### Calculated maximum atomic spin moment and density of states near the Fermi level of films that contain ruthenium

The table lists the calculated maximum atomic spin moment and density of states near the Fermi level of 18 films that contain ruthenium, obtained with PBEsol in SIESTA.

| crystal | crystal structure | film | max. spin moment of an atom (μB) | DOS within 0.2 eV of the Fermi level (states/eV per atom) |
|---|---|---|---|---|
| Mn2RuSi(110) | F-43m | 4.0 Å | 3.529 | 1.18 |
| Co3Ru(0001) | P6_3/mmc | 4.0 Å | 1.492 | 1.51 |
| Zn2CdRu(100) | – | 7 Å, Cd at the surface | 0.455 | 0.60 |
| FeRu2Sn(110) | Heusler | 4.3 Å | 2.709 | 1.41 |
| Co2RhRu2(11-20) | R3m | 5.2 Å | 1.717 | 1.57 |
| Ta2CoRu(110) | P4/mmm | 6.4 Å | 0.979 | 0.83 |
| AlNiRu(001) | Cmcm | 3.8 Å | 0.815 | 1.16 |
| CoCu2Ru(11-20) | P3m1 | 5.1 Å | 1.689 | 0.98 |
| Ni2Cu2Ru(001) | C2/m | 4.1 Å | 0.627 | 1.06 |
| Ta10CoRuMo8(110) | – | 9 Å, Ru at the surface | 0.646 | 0.80 |
| Fe2Ni2Ru(110) | – | 8 Å, Ru at the surface | 2.749 | 1.10 |
| LiZn2Ru(100) | – | 7 Å, Li at the surface | 0.396 | 0.61 |
| Al4CoPtRu2(110) | P4/mmm | 4.2 Å | 1.131 | 1.07 |
| Zn2AgRu(100) | – | 7 Å, Ag at the surface | 0.829 | 0.66 |
| CrRu2Si(110) | Heusler | 8.3 Å | 2.440 | 0.92 |
| Al6Co4Ni5Ru5(110) | – | 10 Å, Co at the surface | 1.700 | 0.94 |
| CoRu(11-20) | R-3m | 5.2 Å | 1.562 | 1.52 |
| TiRuO4(010) | Cmmm | 13.2 Å | 0.592 | 0.55 |

Crystals with a higher density of states near the Fermi level tend to have a larger maximum atomic spin moment. Against this tendency, AlNiRu(001) has a higher density of states near the Fermi level than CrRu2Si(110) (1.16 states/eV per atom and 0.92 states/eV per atom) and still a smaller maximum atomic spin moment (0.815 μB and 2.440 μB).

Crystals that contain zinc (3 in the table) average 0.560 μB in maximum atomic spin moment, the others 1.625 μB. Of all entries, Mn2RuSi(110) has the largest maximum atomic spin moment and LiZn2Ru(100) the smallest maximum atomic spin moment, with 3.529 μB and 0.396 μB. Nearly equal density of states near the Fermi level does not imply similar maximum atomic spin moment: Mn2RuSi(110) and AlNiRu(001) have 1.18 states/eV per atom and 1.16 states/eV per atom, but 3.529 μB and 0.815 μB.